Results for crystals of three elements: band gap, effective hole mass and effective electron mass

Using HSE06 in VASP, we calculate the band gap, effective hole mass and effective electron mass for each of 15 crystals of three elements. The table shows the values. All structures have already been relaxed with PBEsol, and we use them as they are.

| crystal | structure | band gap (eV) | hole mass (mₑ) | electron mass (mₑ) |
|---|---|---|---|---|
| Hg6TeS5 | P31m | 0.306 | 0.10 | 0.03 |
| ZnCd3Te4 | Cm | 1.702 | 0.28 | 0.11 |
| ZnCd3Te4 | P-43m | 1.743 | 0.23 | 0.11 |
| Cd6TeS5 | P31m | 1.984 | 0.41 | 0.16 |
| Al3AsP2 | P3m1 | 2.043 | 0.32 | 0.31 |
| AgHS | Pmc2_1 | 2.190 | 0.66 | 0.34 |
| Al2AsP | Pmn2_1 | 2.329 | 0.39 | 0.31 |
| ZnCd3S4 | P-43m | 2.420 | 0.39 | 0.18 |
| Mg3ZnTe4 | Cm | 2.611 | 0.40 | 0.19 |
| MgTiN2 | I-42d | 3.350 | 1.93 | 0.79 |
| Zn2GeO4 | spinel | 3.366 | 1.17 | 0.26 |
| MgZnO2 | I-42d | 3.724 | 1.26 | 0.32 |
| CaTiO3 | Amm2 | 3.834 | 1.22 | 0.73 |
| GaBN2 | P3m1 | 4.785 | 0.69 | 0.39 |
| Mg2GeO4 | spinel | 5.140 | 0.92 | 0.35 |

The effective hole mass tends to rise with the effective electron mass: where the effective electron mass is larger, the effective hole mass is mostly larger too. The tendency does not hold for Al3AsP2 and Cd6TeS5. Although Al3AsP2 has the larger effective electron mass of the two, 0.31 mₑ against 0.16 mₑ, its effective hole mass of 0.32 mₑ is smaller than the 0.41 mₑ of Cd6TeS5. The tendency fails for AgHS and Zn2GeO4 too. Here AgHS reaches the larger effective electron mass (0.34 mₑ against 0.26 mₑ), and yet the effective hole mass of AgHS is smaller than that of Zn2GeO4, at 0.66 mₑ compared with 1.17 mₑ. Hg6TeS5 gives the smallest effective electron mass we find in this table, 0.03 mₑ, while MgTiN2 gives the largest effective electron mass, 0.79 mₑ.